# Density of states near the Fermi level and Fermi velocity for a set of elemental crystals

For 8 elemental crystals, the density of states near the Fermi level and Fermi velocity were calculated with LDA, using SIESTA. The values are given in the table below. The structures used here were obtained beforehand by relaxation with PBE.

```
crystal  structure  DOS within 0.2 eV of the Fermi level (states/eV per atom)  mean Fermi velocity (×10⁵ m/s)
Fe             bcc                                                        1.0                            3.95
V              bcc                                                        1.8                            3.95
Mo             bcc                                                        0.6                            7.87
Co        P6_3/mmc                                                        1.0                            3.05
Ti          P6/mmm                                                        1.0                            2.20
Tl             hcp                                                        0.5                           10.61
Co             hcp                                                        0.9                            3.29
Ru             hcp                                                        0.8                            6.74
```

Of the crystals listed, V has the highest density of states near the Fermi level, at 1.8 states/eV per atom, and Tl the lowest, at 0.5 states/eV per atom. For most entries, a higher Fermi velocity is accompanied by a lower density of states near the Fermi level. This does not hold for V and Co (P6_3/mmc). The Fermi velocity of V is higher (3.95 ×10⁵ m/s against 3.05 ×10⁵ m/s), but its density of states near the Fermi level is higher (1.8 states/eV per atom against 1.0 states/eV per atom).